**Point defects in crystals that contain palladium compared by maximum shift of a host atom and outward shift of the neighbours**

For 8 point defects in crystals that contain palladium, the table gives the maximum shift of a host atom and outward shift of the neighbours as calculated with EAM in LAMMPS 22 Jul 2025.

```
crystal      crystal structure                                                                        defect  max. shift of a host atom (Å)  mean outward shift of neighbours (Å)
Fe6PdPt                 P4/mmm                             Pd-on-Fe antisite (site 2 of 2), cell of 32 atoms                          0.071                                  0.05
PdPt                    P4/mmm  Pd-on-Pt antisite, −0.5% biaxial strain in the (001) plane, cell of 32 atoms                          0.015                                  0.00
FeCoPd                    Imm2                                           Fe-on-Co antisite, cell of 27 atoms                          0.009                                  0.00
Fe6Co3Ni2Pd               Cmmm                    Co vacancy (next to 8 Fe, 3 Ni and 1 Pd), cell of 23 atoms                          0.067                                 -0.02
Fe2CoNi4Pd                Pmmm                                    Ni vacancy (site 1 of 3), cell of 31 atoms                          0.067                                 -0.02
Pd2Pt                    P-3m1                          Pd vacancy (next to 9 Pd and 3 Pt), cell of 23 atoms                          0.064                                 -0.03
Fe4CoNi2Pd                Amm2                                           Fe-on-Pd antisite, cell of 32 atoms                          0.044                                 -0.04
Ag2AuPd                   Pmm2                    Ag vacancy (next to 6 Ag, 4 Au and 2 Pd), cell of 31 atoms                          0.075                                 -0.04
```

The mean outward shift of the neighbours comes to 0.01 Å for the 3 crystals that contain platinum, against -0.02 Å for the rest. Knowing the outward shift of the neighbours of a crystal in this table tells us little about its maximum shift of a host atom.